## Comparing mean nearest-neighbour distance and electron affinity across single layers that contain sulfur

The table below lists the mean nearest-neighbour distance and electron affinity of 7 single layers that contain sulfur, and every value in it was calculated with PBE in GPAW 26.7.0.

```
crystal,mean nearest-neighbour distance (Å),electron affinity (eV)
Pb2SeS,2.756,3.09
PtSnSe2S2,2.489,4.75
Ta2W2Te4Se3S,2.577,4.93
Zr2TiSe3S3,2.525,5.31
ZrHfSnS6,2.571,5.88
ZrSnS4,2.569,6.28
Zr3SnS8,2.579,6.51
```

Reading down the column, we find that the mean nearest-neighbour distance is largest for Pb2SeS, at 2.756 Å, and smallest for PtSnSe2S2, at 2.489 Å. For these crystals, the electron affinity varies without any clear link to the mean nearest-neighbour distance. A similar mean nearest-neighbour distance does not guarantee a similar electron affinity, as Ta2W2Te4Se3S and Zr3SnS8 show. With 2.577 Å and 2.579 Å, their mean nearest-neighbour distance hardly differs, but the electron affinity is 4.93 eV and 6.51 eV respectively.